For this exercise we take 7 crystals that contain aluminium and tabulate their density of states near the Fermi level and Fermi velocity, values that were calculated with PBE using SIESTA 5.4.2. The calculations were done on structures relaxed beforehand with a separate method, PBEsol. Only the mean atomic mass does not stem from the calculations, since the formula already determines it.

```
crystal      structure  DOS within 0.2 eV of the Fermi level (states/eV per atom)  mean Fermi velocity (×10⁵ m/s)  mean atomic mass (u)
AlCuPt    half-Heusler                                                        0.4                           9.052                    95
AlCu         CsCl type                                                        0.3                           9.020                    45
AlGaNiPd          P4mm                                                        0.4                           8.115                    65
Al3Rh            P-6m2                                                        0.5                           5.281                    46
AlGaRu2         P4/mmm                                                        0.8                           4.502                    75
AlW               Cmcm                                                        0.6                           3.947                   105
TaAl3           I4/mmm                                                        0.2                           3.428                    65
```

The Fermi velocity ranges from 3.428 ×10⁵ m/s for TaAl3 up to 9.052 ×10⁵ m/s for AlCuPt. In this set of crystals, knowing the Fermi velocity tells us little about the mean atomic mass. A similar Fermi velocity does not guarantee a similar mean atomic mass. For AlCuPt and AlCu the Fermi velocity is 9.052 ×10⁵ m/s and 9.020 ×10⁵ m/s, but the mean atomic mass is 95 u and 45 u.